This brief covers 13 crystals of space group I-42m. Their elastic constant C44 and volume per atom, as listed in the table, were calculated with PET-OMat-S in UPET 0.3.1.

```
crystal	C44 (GPa)	volume per atom (Å³)
Mg3BeO4	97.76	10.8
BeCd3O4	47.18	13.7
Li3BiO4	44.77	12.5
Zn2InCuS4	42.54	20.9
MgCu2SiS4	41.10	18.9
In4As3P	36.36	28.8
GaAgHg2S4	25.04	24.5
Na3BiO4	24.93	17.8
Li2Cu2WS4	24.68	18.4
GaAgHg2Se4	22.34	28.2
GaAgHg2Te4	20.87	34.3
MgGa2Se4	20.42	26.1
Ga2NiSe4	15.17	24.2
```

In terms of elastic constant C44, Mg3BeO4 (97.76 GPa) and Ga2NiSe4 (15.17 GPa) mark the two ends of the range. Crystals with a higher elastic constant C44 tend to have a smaller volume per atom.

The tendency does not hold for In4As3P and Ga2NiSe4. Although In4As3P has a higher elastic constant C44 (36.36 GPa, against 15.17 GPa for Ga2NiSe4), its volume per atom of 28.8 Å³ is larger than the 24.2 Å³ of Ga2NiSe4. The group series GaAgHg2S4 25.04 GPa, GaAgHg2Se4 22.34 GPa, GaAgHg2Te4 20.87 GPa shows a steady decrease in elastic constant C44 from each member to the next. A mean elastic constant C44 of 53.66 GPa is found for the 4 entries that contain oxygen, as against 27.61 GPa for the others.

Calculations of this kind do not establish whether all of these crystals can be made, and some of them exist only on paper.